**Worked example: volume per atom and density of elemental crystals**

The table lists the volume per atom and density of 11 elemental crystals. All values were calculated with PBE in VASP.

| crystal | volume per atom (Å³) | density (g/cm³) |
|---|---|---|
| Rh (P4/mmm) | 16.5 | 10.37 |
| Sn (C2/m) | 27.6 | 7.14 |
| V (I4_1/amd) | 14.1 | 6.02 |
| Sb (Cm) | 35.1 | 5.75 |
| Ge (P4_32_12) | 21.6 | 5.59 |
| Se (P4/nmm) | 30.9 | 4.25 |
| Ba (P-6m2) | 78.9 | 2.89 |
| Si (Cmm2) | 20.5 | 2.28 |
| Na (I-43d) | 36.9 | 1.03 |
| Na (C2/c) | 38.0 | 1.00 |
| Na (Ia-3) | 42.7 | 0.89 |

- The volume per atom ranges from 14.1 Å³ for V to 78.9 Å³ for Ba.
- As a rule, the volume per atom is smaller in the crystals whose density is higher. The rule is not strict.
- Compare Sb and Si. The density is higher for Sb, 5.75 g/cm³ against 2.28 g/cm³. Still, the volume per atom of Sb is larger, 35.1 Å³ against 20.5 Å³.
- Consider the masses. The atoms in Sb weigh 121.76 u on average, against 28.09 u in Si. That is why Sb is the denser crystal even though its volume per atom is larger. Density is mean atomic mass over volume per atom.